## Electron affinity, ionisation energy and band gap of films that contain magnesium

We ran LDA calculations in CP2K for 10 films that contain magnesium and report their electron affinity, ionisation energy and band gap in the following table. The crystal structures were relaxed beforehand with r2SCAN, a different method from the one used for these values.

| crystal | crystal structure | film | electron affinity (eV) | ionisation energy (eV) | band gap (eV) |
|---|---|---|---|---|---|
| Mg2Ge(111) | antifluorite | 14.7 Å | 2.7 | 3.3 | 0.59 |
| MgS2(11-20) | R-3m | 5.9 Å | 4.0 | 4.8 | 0.77 |
| Mg2PCl(11-20) | P-6m2 | 6.7 Å | 3.9 | 5.1 | 1.20 |
| MgCdSe2(11-20) | R-3m | 3.9 Å | 4.3 | 5.5 | 1.20 |
| MgHgTe2(11-20) | R3m | 6.9 Å | 4.1 | 5.4 | 1.36 |
| MgZnO2(010) | Cm | 8.2 Å | 4.0 | 5.9 | 1.96 |
| MgInBr3(001) | Pnma | 15.1 Å | 4.1 | 6.1 | 1.99 |
| MgO(110) | rock salt | 14.9 Å | 2.9 | 4.9 | 2.03 |
| MgTiO3(0001) | R-3 | 18.5 Å | 2.5 | 6.0 | 3.53 |
| NaMgF3(001) | Pnma | 8.0 Å | 2.7 | 8.3 | 5.59 |

In most cases, the crystal with the larger band gap also has the higher ionisation energy. An example that does not fit is MgO(110), whose band gap (2.03 eV) is larger than that of MgCdSe2(11-20) (1.20 eV), although its ionisation energy (4.9 eV) is lower than that of MgCdSe2(11-20) (5.5 eV). At the top of the range in band gap sits NaMgF3(001) with 5.59 eV, and at the bottom Mg2Ge(111) with 0.59 eV.